### Results: formation energy and Debye temperature of crystals that contain potassium

This section reports the formation energy and Debye temperature of 20 crystals that contain potassium. The values were calculated with SevenNet, using SevenNet-0.

```json
[
  {"crystal": "K4TeO5", "structure": "P-1", "formation energy (eV/atom)": -1.485, "elastic Debye temperature (K)": 295},
  {"crystal": "K2TaNbO6", "structure": "Fm-3m", "formation energy (eV/atom)": -2.585, "elastic Debye temperature (K)": 608},
  {"crystal": "KNaTa2O6", "structure": "P4/mmm", "formation energy (eV/atom)": -2.688, "elastic Debye temperature (K)": 564},
  {"crystal": "KSbO2", "structure": "R-3m", "formation energy (eV/atom)": -1.272, "elastic Debye temperature (K)": 318},
  {"crystal": "KLi4TaO5", "structure": "P-1", "formation energy (eV/atom)": -2.313, "elastic Debye temperature (K)": 447},
  {"crystal": "K2CaH4", "structure": "I4/mmm", "formation energy (eV/atom)": -0.346, "elastic Debye temperature (K)": 369},
  {"crystal": "K2NbSbO6", "structure": "Fm-3m", "formation energy (eV/atom)": -2.029, "elastic Debye temperature (K)": 636},
  {"crystal": "K2ZnH4", "structure": "I4/mmm", "formation energy (eV/atom)": -0.168, "elastic Debye temperature (K)": 340},
  {"crystal": "KCl", "structure": "rock salt", "formation energy (eV/atom)": -2.036, "elastic Debye temperature (K)": 194},
  {"crystal": "KLiNb2Se4", "structure": "P-3m1", "formation energy (eV/atom)": -1.037, "elastic Debye temperature (K)": 272},
  {"crystal": "KAsO2", "structure": "R-3m", "formation energy (eV/atom)": -1.046, "elastic Debye temperature (K)": 435},
  {"crystal": "KGeI2Br", "structure": "P4/mmm", "formation energy (eV/atom)": -0.990, "elastic Debye temperature (K)": 156},
  {"crystal": "KSrHfBiO6", "structure": "P4_2/mmc", "formation energy (eV/atom)": -2.262, "elastic Debye temperature (K)": 457},
  {"crystal": "KAuSeO6", "structure": "P312", "formation energy (eV/atom)": -0.559, "elastic Debye temperature (K)": 268},
  {"crystal": "KLaHf2O6", "structure": "P4/mmm", "formation energy (eV/atom)": -3.332, "elastic Debye temperature (K)": 471},
  {"crystal": "K2Si2Ge2O7", "structure": "P-3m1", "formation energy (eV/atom)": -2.236, "elastic Debye temperature (K)": 379},
  {"crystal": "CsK3Ag2Bi2", "structure": "Pm", "formation energy (eV/atom)": -0.350, "elastic Debye temperature (K)": 109},
  {"crystal": "KInPd", "structure": "half-Heusler", "formation energy (eV/atom)": -0.089, "elastic Debye temperature (K)": 159},
  {"crystal": "K2SiSnCO7", "structure": "P2_1/m", "formation energy (eV/atom)": -2.023, "elastic Debye temperature (K)": 292},
  {"crystal": "KSrTi2O6", "structure": "P4/mmm", "formation energy (eV/atom)": -2.743, "elastic Debye temperature (K)": 610}
]
```

The Debye temperatures range from 109 K for CsK3Ag2Bi2 to 636 K for K2NbSbO6. When the crystals are compared in pairs, the one with the higher formation energy usually has the lower Debye temperature. This does not hold for K2CaH4 compared with KCl. With a higher formation energy, −0.346 eV/atom versus −2.036 eV/atom, K2CaH4 nonetheless has a higher Debye temperature, 369 K versus 194 K. Similarly, the results for K2NbSbO6 and KLi4TaO5 do not fit the tendency. With −2.029 eV/atom and −2.313 eV/atom, respectively, the formation energy is higher for K2NbSbO6, but the Debye temperature of K2NbSbO6, 636 K, is higher than that of KLi4TaO5, 447 K. The 13 crystals that contain oxygen have a mean Debye temperature of 445 K, against 228 K for the rest.